Computed ionisation energy, minimum direct gap and electron affinity of films with (100) faces that contain oxygen

This table holds 17 films with (100) faces that contain oxygen. Its columns give the ionisation energy, minimum direct gap and electron affinity. All values came from PBEsol calculations in GPAW.

| crystal | crystal structure | film | ionisation energy (eV) | minimum direct gap (eV) | electron affinity (eV) |
|---|---|---|---|---|---|
| Ca2Mg10Zn3O15(100) | – | 13 Å, Ca at the surface | 3.0 | 0.6 | 2.39 |
| Zr4HfO10(100) | I4/m | 8.0 Å | 4.1 | 0.8 | 3.24 |
| Zn2CdO3(100) | Cmc2_1 | 10.1 Å | 6.4 | 0.9 | 5.46 |
| Bi2Se2O(100) | P4/nmm | 4.0 Å | 5.5 | 1.0 | 4.48 |
| WO3(100) | P4/ncc | 10.5 Å | 8.6 | 1.4 | 7.18 |
| MgAs2O6(100) | P4_2/mnm | 8.9 Å | 8.2 | 1.8 | 6.44 |
| HgSO4(100) | Pmn2_1 | 16.4 Å | 7.6 | 2.0 | 5.99 |
| Mg2CdO3(100) | C2/m | 13.2 Å | 4.8 | 2.0 | 3.06 |
| Li2CdSiO4(100) | C2/m | 14.4 Å | 2.6 | 2.4 | 0.60 |
| GeO2(100) | P4_12_12 | 7.4 Å | 7.5 | 2.5 | 5.05 |
| ZrTiO4(100) | Pmma | 5.8 Å | 6.5 | 2.6 | 4.26 |
| Hf2Ti2SO7(100) | – | 8 Å, S at the surface | 7.3 | 2.8 | 4.48 |
| Ta2ZnO6(100) | P4_2/mnm | 7.1 Å | 7.5 | 3.2 | 4.37 |
| BaSrHf2O6(100) | I-42m | 11.6 Å | 5.9 | 3.8 | 2.18 |
| HfO2(100) | – | 10 Å, O at the surface | 7.2 | 4.1 | 3.09 |
| SiGeO4(100) | P2_1 | 4.4 Å | 8.4 | 4.1 | 4.33 |
| YPO4(100) | – | 10 Å, O at the surface | 7.3 | 5.2 | 2.30 |

Ionisation energy and electron affinity tended to rise together. A higher ionisation energy usually came with a larger electron affinity. The tendency failed for YPO4(100) and Bi2Se2O(100). YPO4(100) had a higher ionisation energy (7.3 eV against 5.5 eV). But its electron affinity of 2.30 eV was smaller than the 4.48 eV of Bi2Se2O(100). Likewise, SiGeO4(100) did not follow the pattern when set against Zn2CdO3(100). Its ionisation energy was higher: 8.4 eV compared with 6.4 eV. Its electron affinity was nevertheless smaller: 4.33 eV compared with 5.46 eV. The 3 crystals that contain cadmium had a mean ionisation energy of 4.6 eV. The others averaged 6.8 eV. The ionisation energy was highest for WO3(100) (8.6 eV) and lowest for Li2CdSiO4(100) (2.6 eV).